Debye temperature, bulk modulus and volume per atom across crystals of space group P6_3mc

We report Debye temperature, bulk modulus and volume per atom of 10 crystals of space group P6_3mc, all computed with PBEsol using VASP 6.6.1.

| crystal | elastic Debye temperature (K) | bulk modulus (GPa) | volume per atom (Å³) |
|---|---|---|---|
| KSnBi | 149.3 | 21 | 37.7 |
| RbSnAs | 193.7 | 27 | 32.8 |
| Ga2InSb3 | 218.6 | 47 | 30.6 |
| NaSnAs | 218.9 | 29 | 27.0 |
| Ga4SbAs3 | 303.6 | 63 | 24.1 |
| CaGe2 | 322.2 | 55 | 23.0 |
| Ga4SbP3 | 367.0 | 74 | 21.9 |
| Ga4SbN3 | 376.7 | 112 | 14.9 |
| Si2PbC3 | 594.3 | 167 | 12.7 |
| Si2SnC3 | 754.6 | 184 | 12.1 |

Extremes of bulk modulus: Si2SnC3 at 184 GPa and KSnBi at 21 GPa. Where the bulk modulus is higher, the volume per atom is usually smaller. An exception is Ga2InSb3: its bulk modulus is higher than that of NaSnAs (47 GPa against 29 GPa), yet its volume per atom is larger (30.6 Å³ against 27.0 Å³).